**Computed volume per atom and lattice parameter b: crystals of space group Pmn2_1 that contain platinum**

SevenNet-0 calculations in SevenNet 0.13.0 give the volume per atom and lattice parameter b shown below for 14 crystals of space group Pmn2_1 that contain platinum. Such calculations do not establish that each crystal can be made, and some of them exist only on paper.

| crystal | volume per atom (Å³) | b (Å) |
|---|---|---|
| PtRuRe2Si2 | 14.13 | 5.74 |
| NiPtSi2 | 13.79 | 5.36 |
| Pt2SiGe | 16.32 | 6.03 |
| PdPtGe2 | 16.70 | 5.73 |
| CoPtSiGe | 14.24 | 5.47 |
| GaPt2Sb | 18.41 | 6.34 |
| PtRuSiGe | 15.19 | 5.68 |
| Ti2Pt2SiGe | 15.50 | 6.30 |
| PdPtSi2 | 15.24 | 5.61 |
| PtIrSi2 | 15.00 | 5.54 |
| PdPtSiGe | 16.04 | 5.81 |
| Al2NiPt | 14.00 | 5.16 |
| PtIrSiGe | 15.63 | 5.70 |
| NiPtGe2 | 15.33 | 5.52 |

GaPt2Sb shows the largest lattice parameter b here (6.34 Å), while Al2NiPt shows the smallest (5.16 Å). Broadly, a crystal with a larger lattice parameter b also has a larger volume per atom. One case against the tendency is PtRuRe2Si2 versus NiPtGe2: lattice parameter b 5.74 Å against 5.52 Å, but volume per atom 14.13 Å³ against 15.33 Å³, so the volume per atom of PtRuRe2Si2 is smaller. Averaged over the 3 crystals that contain nickel, the lattice parameter b is 5.35 Å. For the rest it is 5.81 Å.